# Table of Poisson's ratio and longitudinal speed of sound for crystals of space group C222

For 8 crystals of space group C222, the table gives the Poisson's ratio and longitudinal speed of sound calculated with PBEsol in the unnamed plane-wave code.

```
crystal      Poisson's ratio  longitudinal speed of sound (km/s)
TiNb2Si6               0.182                                8.38
Ti2VGe6                0.189                                6.22
Ti2NbGe6               0.190                                6.20
Ti2TaGe6               0.191                                5.84
TaNb2Ge6               0.207                                5.84
AlGa3In2As6            0.267                                4.65
AlGa2In3As6            0.277                                4.48
Mn2TeSe                0.396                                3.41
```

Where the Poisson's ratio is higher, the longitudinal speed of sound tends to be lower. Longitudinal speed of sound falls at each step along Ti2VGe6 6.22 km/s, Ti2NbGe6 6.20 km/s, Ti2TaGe6 5.84 km/s, where one element moves down its group.